Crystals of space group I4/mmm, volume per atom and density of states near the Fermi level

The table below holds the volume per atom and density of states near the Fermi level for 8 crystals of space group I4/mmm. All values are computed with PBE in CP2K.

```
crystal    volume per atom (Å³)  DOS within 0.2 eV of the Fermi level (states/eV per atom)
ZrTi2N3                    10.6                                                        0.4
SrCaCu2O4                  13.1                                                        0.2
CaNi2P2                    14.5                                                        0.5
Al4Cu                      15.3                                                        0.3
NbPd3                      15.7                                                        0.5
LuIr2Si2                   16.2                                                        0.3
CaRu2P2                    16.4                                                        0.3
YAg2                       21.7                                                        0.4
```

Knowing the density of states near the Fermi level of a crystal in this table tells little about its volume per atom. With PBE, calculated volumes are usually a bit too large, so the densities come out a bit too low.